We calculated minimum direct gaps for 10 crystals with the wurtzite structure with HSE06@PBE, using GPAW. The table gives the results. The underlying structures come from a prior relaxation with PBEsol. Mean atomic masses are taken from the formulas, not from the calculations.

| crystal | mean atomic mass (u) | minimum direct gap (eV) |
|---|---|---|
| BeSe | 44 | 5.03 |
| BeS | 21 | 6.26 |
| GaSb | 96 | 0.68 |
| AlAs | 51 | 2.50 |
| AgI | 117 | 2.45 |
| MgS | 28 | 4.49 |
| ZnO | 41 | 2.57 |
| ZnS | 49 | 3.47 |
| AgBr | 94 | 2.32 |
| AlP | 29 | 3.23 |

The minimum direct gap and the mean atomic mass largely run against each other: a larger minimum direct gap usually comes with a lower mean atomic mass. Against this tendency, BeSe has a larger minimum direct gap than AlP (5.03 eV against 3.23 eV) and still a higher mean atomic mass (44 u against 29 u). A further deviation concerns ZnS and ZnO. Although ZnS has the larger minimum direct gap (3.47 eV, compared with 2.57 eV for ZnO), its mean atomic mass is higher, at 49 u compared with 41 u for ZnO.